**Gap between filled and empty levels and outward shift of the neighbours of point defects in crystals that contain nitrogen**

This table gathers calculated values of the gap between filled and empty levels and outward shift of the neighbours for 8 point defects in crystals that contain nitrogen. All of them come from PBE calculations run in GPAW.

| crystal | crystal structure | defect | gap between filled and empty levels (eV) | mean outward shift of neighbours (Å) |
|---|---|---|---|---|
| Si2GeN4 | Pm | Ge-on-Si antisite (site 1 of 4), cell of 28 atoms | 3.36 | 0.082 |
| Si3Ge3N8 | R-3m | Si-on-Ge antisite (4-fold site), cell of 28 atoms | 2.45 | -0.073 |
| Si5GeN8 | Pm | Si vacancy (site 5 of 5), cell of 27 atoms | 0.00 | 0.091 |
| B2PN | P3m1 | P-on-N antisite, cell of 36 atoms | 0.42 | 0.235 |
| Si3N4 | I-43d | Si-on-N antisite, cell of 28 atoms | 0.37 | 0.325 |
| SiGe4SnN8 | C2/m | Si-on-Ge antisite (6-fold site), cell of 28 atoms | 1.22 | -0.069 |
| Si2Ge3SnN8 | Pm | N vacancy (site 8 of 8), cell of 27 atoms | 0.00 | -0.042 |
| Sc4AlInN6 | Cmmm | N vacancy (site 1 of 4), cell of 23 atoms | 0.00 | 0.041 |

A mean gap between filled and empty levels of 1.41 eV is found for the 5 crystals that contain germanium, and one of 0.26 eV for the remaining crystals. Sorting the table by outward shift of the neighbours does not bring the gap between filled and empty levels into any recognisable order.